Computed formation energy and net spin moment per atom of selected crystals that contain cobalt

This table gives formation energy and net spin moment per atom for 8 crystals that contain cobalt. None of these values are measured. They come from PBE+U calculations carried out in VASP.

```
crystal      structure  formation energy (eV/atom)  net moment per atom (μB)
Sr3ScCoO6         R-3c                      −2.970                     0.000
Co2Ag2O3        P2_1/c                      −0.756                     0.000
Co2SnPO7            Cm                      −1.924                     0.000
RbCoRhF6          Imma                      −2.357                     0.000
Mn9ZnCo2O16         C2                      −1.932                     0.036
GdCoPd12         Fm-3c                      −0.107                     0.173
EuCo6Si6          Immm                      −0.437                     0.503
GdAl3GaCo         Pmma                      −0.505                     1.187
```

The 4 crystals that contain oxygen have a mean net spin moment per atom of 0.009 μB, compared with 0.466 μB for the others. The formation energy and the net spin moment per atom tend to go together in this table: a higher formation energy usually comes with a larger net spin moment per atom. Co2Ag2O3 and Mn9ZnCo2O16 go against this trend. Co2Ag2O3 has the higher formation energy of the two (−0.756 eV/atom against −1.932 eV/atom), yet its net spin moment per atom (0.000 μB) is smaller than that of Mn9ZnCo2O16 (0.036 μB).